### Minimum optical phonon frequency and lattice parameter a of crystals of space group R-3 that contain fluorine

Using the unnamed code with PBEsol, we computed the minimum optical phonon frequency and lattice parameter a of 7 crystals of space group R-3 that contain fluorine. The table summarizes the results. Mean atomic masses come from the chemical formulas, not from the calculations.

| crystal | min. optical phonon at Γ (cm⁻¹) | mean atomic mass (u) | a (Å) |
|---|---|---|---|
| MgTiF6 | 14 | 23.3 | 5.4423 |
| MnFeF6 | 21 | 28.1 | 5.3651 |
| MnNiF6 | 128 | 28.5 | 4.9492 |
| MgZrF6 | 26 | 28.7 | 5.6477 |
| NbGaF6 | 12 | 34.6 | 6.2976 |
| GaInF6 | 120 | 37.3 | 5.1732 |
| MgHfF6 | 25 | 39.6 | 5.6317 |

- Across the table, lattice parameter a and minimum optical phonon frequency mostly move in opposite directions, a larger lattice parameter a usually meaning a lower minimum optical phonon frequency.
- Compare MgZrF6 and MgTiF6: MgZrF6 has the larger lattice parameter a, 5.6477 Å against 5.4423 Å, yet its minimum optical phonon frequency of 26 cm⁻¹ is higher than the 14 cm⁻¹ found for MgTiF6.
- Mean minimum optical phonon frequency: 22 cm⁻¹ for the 3 crystals that contain magnesium, 70 cm⁻¹ for the others.
- Moving one element down its group does not shift the minimum optical phonon frequency consistently: MgTiF6 14 cm⁻¹, MgZrF6 26 cm⁻¹, MgHfF6 25 cm⁻¹.
- Of all entries, MnNiF6 has the highest minimum optical phonon frequency, at 128 cm⁻¹, and NbGaF6 the lowest, at 12 cm⁻¹.